Crystals of space group C2 that contain phosphorus: band gap and formation energy

Listed below are the band gap and formation energy of 7 crystals of space group C2 that contain phosphorus, as calculated in Quantum ESPRESSO 7.5 with PBEsol. The column for the mean atomic mass is derived from the formula of each crystal rather than from the calculations.

| crystal | band gap (eV) | mean atomic mass (u) | formation energy (eV/atom) |
|---|---|---|---|
| TaNb3P4 | 0.0 | 72.9 | -1.09 |
| TaNb2P3 | 0.0 | 76.6 | -1.09 |
| Al5As2P3 | 1.4 | 37.8 | -0.52 |
| Ga5As2P3 | 1.2 | 59.1 | -0.37 |
| B5As2P3 | 1.1 | 29.7 | -0.27 |
| In5As2P3 | 0.2 | 81.7 | -0.20 |
| Ga2In4Sb3As2P | 0.0 | 95.4 | -0.15 |

Replacing one element by the next member of its group, as in B5As2P3 1.1 eV, Al5As2P3 1.4 eV, Ga5As2P3 1.2 eV, In5As2P3 0.2 eV, does not move the band gap steadily in one direction. In most cases, a larger band gap is accompanied by a lower mean atomic mass. In5As2P3 departs from this tendency: its band gap is larger than that of TaNb3P4 (0.2 eV against 0.0 eV), yet its mean atomic mass is higher (81.7 u against 72.9 u).